### Lattice parameter a and estimated Vickers hardness across crystals of space group Pmm2 that contain arsenic

The table below lists 8 crystals of space group Pmm2 that contain arsenic with their lattice parameter a and estimated Vickers hardness, all calculated with PBEsol in VASP.

| crystal | a (Å) | estimated Vickers hardness (GPa) |
|---|---|---|
| GaB3SbAs3 | 3.590 | 12.3 |
| Al3BAsP3 | 3.697 | 7.7 |
| Al4As3P | 3.982 | 6.2 |
| GaInAsP | 4.052 | 5.5 |
| Al2Ga2SbAs3 | 4.093 | 5.7 |
| Al2In2SbAsP2 | 4.138 | 4.9 |
| Al3GaSb2As2 | 4.187 | 5.1 |
| In4As3P | 4.270 | 4.1 |

Among these crystals, In4As3P has the largest lattice parameter a, at 4.270 Å, and GaB3SbAs3 the smallest lattice parameter a, at 3.590 Å. Crystals with a higher estimated Vickers hardness mostly have a smaller lattice parameter a, although this is a tendency rather than a strict rule. Compare Al2Ga2SbAs3 with GaInAsP. Although the estimated Vickers hardness of Al2Ga2SbAs3 (5.7 GPa) is higher than that of GaInAsP (5.5 GPa), the lattice parameter a of Al2Ga2SbAs3 (4.093 Å) is larger than that of GaInAsP (4.052 Å). For the 3 crystals that contain indium, the mean lattice parameter a comes to 4.153 Å. The remaining crystals average 3.910 Å.